Computed volume per atom and minimum optical phonon frequency for crystals of two elements

For 18 crystals of two elements, we calculated volume per atom and minimum optical phonon frequency with LDA in SIESTA 5.4.2. The results are in the table.

| crystal | structure | volume per atom (Å³) | min. optical phonon at Γ (cm⁻¹) |
|---|---|---|---|
| BaSe2 | I4/mmm | 30.4 | 34.9 |
| BiAs | R3m | 26.8 | 89.2 |
| Ge3Sn | P-4m2 | 25.5 | 59.8 |
| Mg2Bi | P-6m2 | 25.2 | −45.7 |
| Si3Sn | P3m1 | 23.0 | 66.3 |
| AlAs | wurtzite | 22.6 | 69.1 |
| NbSe2 | CdI2 type | 20.6 | 152.0 |
| GaP | wurtzite | 19.9 | 75.9 |
| Zr2Zn | I4/mmm | 18.6 | 118.5 |
| AgW3 | Fm-3m | 15.7 | 92.5 |
| NbGa2 | P6/mmm | 15.4 | 83.2 |
| AgPt3 | Cu3Au type | 15.0 | 127.3 |
| AlW3 | Pm-3n | 15.0 | 121.9 |
| RhW | P4/mmm | 14.2 | 140.2 |
| NiAg | WC type | 13.2 | 101.2 |
| MoO2 | R3m | 10.7 | 490.8 |
| SiC | wurtzite | 10.2 | 260.2 |
| NiO | P4_2/mmc | 9.3 | 219.0 |

- The volume per atom is largest for BaSe2, with 30.4 Å³, and smallest for NiO, with 9.3 Å³.
- A larger volume per atom tends to go with a lower minimum optical phonon frequency.
- Compare NbSe2 and NiAg. NbSe2 has a larger volume per atom (20.6 Å³, against 13.2 Å³ for NiAg), but a higher minimum optical phonon frequency (152.0 cm⁻¹, against 101.2 cm⁻¹).

The table lists phonon frequencies. A negative entry is an imaginary frequency. It shows that the structure is not stable in this form.